## Crystals that contain oxygen: mean nearest-neighbour distance, elastic constant C33 and bulk modulus

This table holds calculated mean nearest-neighbour distance, elastic constant C33 and bulk modulus for 13 crystals that contain oxygen. The method is PBEsol, and the program is VASP 6.6.1.

```
crystal    structure  mean nearest-neighbour distance (Å)  C33 (GPa)  bulk modulus (GPa)
TiPbTeO2        P4mm                                 2.21     107.08                  96
Mg6ZnO7       I4/mmm                                 2.10     293.42                 165
Mg2ZnCdO4       R-3m                                 2.15     297.96                 161
CdMoSiO6        P312                                 1.86     149.62                 141
LaNbGe2O8      I-4m2                                 1.84     398.77                 174
Rh2O3           R-3c                                 2.02     312.60                 257
SrTiO3        I4/mcm                                 2.09     341.24                 182
La2ZnO4       I4/mmm                                 2.13     274.55                 153
Sr2TiSnO6     P4/mmm                                 2.12     316.92                 170
CdAgHCO3       P-6m2                                 1.62     129.08                  82
HfSnO3           R3m                                 2.06     162.52                 134
Al3GaO6          R-3                                 1.87     311.29                 187
ZrGeO4        I4_1/a                                 1.84     323.78                 224
```

The bulk modulus ranges from 82 GPa for CdAgHCO3 up to 257 GPa for Rh2O3. Crystals with a higher elastic constant C33 mostly have a higher bulk modulus too.

Compare LaNbGe2O8 and Rh2O3. The elastic constant C33 of LaNbGe2O8 is higher, 398.77 GPa against 312.60 GPa, but its bulk modulus is lower: 174 GPa against 257 GPa. Sr2TiSnO6 and Al3GaO6 also break the tendency. Sr2TiSnO6 has the higher elastic constant C33 of the two, 316.92 GPa against 311.29 GPa, while its bulk modulus of 170 GPa is lower than the 187 GPa of Al3GaO6. Same elastic constant C33 within a small margin, 312.60 GPa for Rh2O3 and 316.92 GPa for Sr2TiSnO6, but a clear gap in bulk modulus: 257 GPa and 170 GPa.